## Results for crystals of three elements, minimum direct gap and effective hole mass

For 8 crystals of three elements, minimum direct gap and effective hole mass were computed with PBEsol, using GPAW, and are collected below. Structures were relaxed beforehand with r2SCAN+D3(BJ).

```
crystal,minimum direct gap (eV),hole mass (mₑ)
ZrSn2S6 (C2/m),0.817,1.086
Ga3In5S8 (P3m1),0.864,0.681
GaInS2 (R3m),0.949,0.328
BiTeCl (P6_3mc),1.160,0.728
MoTeSe (P-3m1),1.183,1.131
Mo4Se7S (Cm),1.322,0.898
Hf3SeS5 (R3),1.378,0.708
ZnSn3O4 (Pmm2),1.669,0.561
```

MoTeSe has the largest effective hole mass of the set, 1.131 mₑ, while the smallest effective hole mass is that of GaInS2, 0.328 mₑ. No clear relation between effective hole mass and minimum direct gap shows up in this table. Those that contain selenium, 3 in number, average an effective hole mass of 0.912 mₑ. For the other crystals the mean is 0.677 mₑ.